### Table of density and lattice parameter a for crystals of space group I4/mmm

Using Quantum ESPRESSO with vdW-DF3-opt2, density and lattice parameter a were calculated for 10 crystals of space group I4/mmm. The table gives the results. No calculation lies behind the mean atomic mass. It is fixed by the composition in the formula.

| crystal | mean atomic mass (u) | density (g/cm³) | a (Å) |
|---|---|---|---|
| Sr2SiO4 | 38 | 5.284 | 3.707 |
| Ti6TaCu4Mo | 68 | 7.613 | 4.464 |
| CoGe2 | 68 | 8.179 | 3.269 |
| SiPb2O4 | 72 | 9.373 | 3.713 |
| Sr2WO4 | 60 | 7.109 | 3.917 |
| Zn2AlCu5 | 59 | 8.030 | 3.733 |
| AgPd3 | 107 | 11.523 | 3.923 |
| Cd2SiO4 | 45 | 7.119 | 3.529 |
| AlCu5Au2 | 92 | 11.469 | 4.318 |
| InAuSn | 144 | 10.209 | 4.171 |

Sorting by mean atomic mass puts the crystals roughly, but not strictly, in order of rising density. Ti6TaCu4Mo and Zn2AlCu5 go against this: Ti6TaCu4Mo has the higher mean atomic mass (68 u against 59 u), yet its density is lower, 7.613 g/cm³ against 8.030 g/cm³. More room per atom (14.87 Å³ against 12.29 Å³) makes Ti6TaCu4Mo less dense than Zn2AlCu5, even though its atoms are heavier. That follows from density being mean atomic mass divided by volume per atom. At 11.523 g/cm³, the density of AgPd3 is the highest in the set, while Sr2SiO4 sits at the bottom with 5.284 g/cm³. The 4 crystals that contain oxygen have a mean density of 7.221 g/cm³. The others average 9.504 g/cm³.